## Crystals of space group R3m that contain antimony: elastic constant C13, longitudinal speed of sound and Debye temperature

The elastic constant C13, longitudinal speed of sound and Debye temperature of 8 crystals of space group R3m that contain antimony in this table come from MACE-MPA-0 calculations in MACE 0.3.16.

| crystal | C13 (GPa) | longitudinal speed of sound (km/s) | elastic Debye temperature (K) |
|---|---|---|---|
| ScAlSb2O6 | 30 | 5.32 | 379.84 |
| Mn2CoNiSb2 | 64 | 5.00 | 365.43 |
| AlGaSbAs | 30 | 4.51 | 274.49 |
| In4SbAsP2 | 34 | 4.00 | 217.81 |
| InBSbAs | 39 | 3.87 | 223.67 |
| AlGaBiSb | 31 | 3.74 | 207.84 |
| CuGeSbSe | 28 | 3.68 | 213.81 |
| BiSb7 | 27 | 2.86 | 153.02 |

Longitudinal speed of sound ranges from 2.86 km/s for BiSb7 to 5.32 km/s for ScAlSb2O6. A higher longitudinal speed of sound is mostly found in crystals whose Debye temperature is higher. InBSbAs does not fit this trend. Its Debye temperature is higher than that of In4SbAsP2 (223.67 K against 217.81 K), yet its longitudinal speed of sound is lower (3.87 km/s against 4.00 km/s).